# Calculated maximum gap near the Fermi level and maximum atomic spin moment of point defects in crystals that contain indium

Below are 11 point defects in crystals that contain indium with their maximum gap near the Fermi level and maximum atomic spin moment. Each value was computed in VASP at the r2SCAN level.

```
crystal,crystal structure,defect,max. gap near the Fermi level (eV),max. spin moment of an atom (μB)
Ga2InP3,P6_3mc,"In vacancy, cell of 35 atoms",0.6,0.34
InGaZnO4,R3m,"Ga vacancy, cell of 27 atoms",1.8,0.37
ScIn3N4,Pm,6.25% C,0.3,0.27
Na3In2CoO6,C2/m,16.7% N,0.4,0.45
AlIn3Se4,–,"Sn-doped, sheet, cell of 24 atoms",0.8,0.15
Al2GaInN4,P-42m,"Ti-doped, cell of 32 atoms",2.5,0.80
InBi2SbTe4S2,–,"Bi-on-Te antisite (site 4 of 4), sheet, cell of 20 atoms",0.5,0.26
In2O3,R-3c,"Be-doped, cell of 30 atoms",1.6,0.26
Al2InN3,Cm,"far pair of C dopants, cell of 36 atoms",0.9,0.32
Sc2AlInO6,R3,"Pb-doped, cell of 40 atoms",1.9,0.25
Cs2InAgF6,Fm-3m,16.7% O,1.9,0.43
```

Top of the range in maximum gap near the Fermi level: Ti-doped Al2GaInN4, 2.5 eV. Bottom: ScIn3N4 with 6.25% C, 0.3 eV. Sorting by maximum gap near the Fermi level does not sort the maximum atomic spin moment in any clear way.